The following table gives calculated Fermi velocity and formation energy for 8 crystals that contain zinc. The calculations used PBEsol and were carried out in Quantum ESPRESSO.

```json
[
  {"crystal": "ZnAlW2 (P4/mmm)", "mean Fermi velocity (×10⁵ m/s)": 5.4, "formation energy (eV/atom)": 0.218},
  {"crystal": "Zn2NiAu (Heusler)", "mean Fermi velocity (×10⁵ m/s)": 8.3, "formation energy (eV/atom)": -0.192},
  {"crystal": "Zn3Au (Cu3Au type)", "mean Fermi velocity (×10⁵ m/s)": 13.4, "formation energy (eV/atom)": -0.128},
  {"crystal": "ZnPtAs2 (R3m)", "mean Fermi velocity (×10⁵ m/s)": 6.0, "formation energy (eV/atom)": 0.034},
  {"crystal": "Sc2ZnSi (P4/mmm)", "mean Fermi velocity (×10⁵ m/s)": 2.9, "formation energy (eV/atom)": -0.508},
  {"crystal": "ZnCoSO (P3m1)", "mean Fermi velocity (×10⁵ m/s)": 1.3, "formation energy (eV/atom)": -0.542},
  {"crystal": "ZnNiPt2 (P4/mmm)", "mean Fermi velocity (×10⁵ m/s)": 3.4, "formation energy (eV/atom)": -0.305},
  {"crystal": "ZnCuTeS (R3m)", "mean Fermi velocity (×10⁵ m/s)": 4.9, "formation energy (eV/atom)": -0.346}
]
```

In most rows, a higher Fermi velocity is paired with a higher formation energy. Treat this as a tendency, not a rule. When Zn2NiAu and ZnAlW2 are compared, the tendency is reversed: Zn2NiAu has the higher Fermi velocity, 8.3 ×10⁵ m/s against 5.4 ×10⁵ m/s, yet its formation energy is lower, -0.192 eV/atom against 0.218 eV/atom. The highest formation energy in the table belongs to ZnAlW2, and the lowest formation energy belongs to ZnCoSO.